**Computed band gaps of crystals that contain nitrogen**

The table lists the band gaps of 13 crystals that contain nitrogen, calculated with HSE06 in VASP. Prior to these calculations, the structures were relaxed with r2SCAN. Mean atomic masses are obtained from the formula and are not results of the calculations.

\begin{tabular}{lrr}
\hline
crystal & band gap (eV) & mean atomic mass (u) \\
\hline
CN (Pnnm) & 5.24 & 13.01 \\
AlB2N3 (Imm2) & 4.43 & 15.10 \\
ScAl2GaN4 (P2/m) & 2.89 & 28.08 \\
Si3Ge2SnN8 (Cc) & 4.33 & 32.88 \\
Sc3AlInN5 (Cm) & 2.37 & 34.67 \\
AlGa2N3 (Cc) & 3.83 & 34.74 \\
Al2InN3 (Cmc2\_1) & 3.01 & 35.13 \\
YAlN2 (C2/m) & 2.12 & 35.98 \\
Sc3InN4 (C2/c) & 2.14 & 38.21 \\
ZnGeN2 (R3m) & 0.53 & 41.51 \\
LuScAlN3 (Imm2) & 1.53 & 48.15 \\
Al2GaIn5Sb2N6 (Pm) & 0.00 & 64.08 \\
Ta2NbN3 (R32) & 0.00 & 82.80 \\
\hline
\end{tabular}

A higher mean atomic mass is, in most cases, accompanied by a smaller band gap. The trend does not hold for AlGa2N3 and ScAl2GaN4. Although the mean atomic mass of AlGa2N3 is higher (34.74 u compared with 28.08 u), its band gap is larger, at 3.83 eV against 2.89 eV.